## Results for point defects in crystals that contain germanium: maximum atomic spin moment and maximum gap near the Fermi level

Below are calculated values for 6 point defects in crystals that contain germanium. The table gives the maximum atomic spin moment and maximum gap near the Fermi level, computed with optB86b-vdW in VASP 6.6.1. The structures used here were relaxed with PBE before these calculations were made.

| crystal | crystal structure | defect | max. spin moment of an atom (μB) | max. gap near the Fermi level (eV) |
|---|---|---|---|---|
| Ge3N4 | I-43d | F interstitial, cell of 29 atoms | 0.09 | 1.3 |
| SiGe5N8 | Pm | Ge vacancy (site 4 of 5), cell of 41 atoms | 0.67 | 1.7 |
| Si3Ge3N8 | P-6 | C-doped, cell of 28 atoms | 0.36 | 2.0 |
| Si2GeN4 | P2_1/m | 12.5% C | 0.34 | 2.1 |
| SiGeO4 | Cc | Ge vacancy (site 1 of 2), cell of 23 atoms | 0.78 | 2.5 |
| Mg2TiGeO6 | R3 | Mg-on-Ti antisite, cell of 40 atoms | 0.18 | 3.2 |

Here the maximum atomic spin moment and the maximum gap near the Fermi level seem unrelated. Neither tracks the other in a clear way. The Mg-on-Ti antisite in Mg2TiGeO6 has the largest maximum gap near the Fermi level in the table, 3.2 eV. The F interstitial in Ge3N4 has the smallest, 1.3 eV.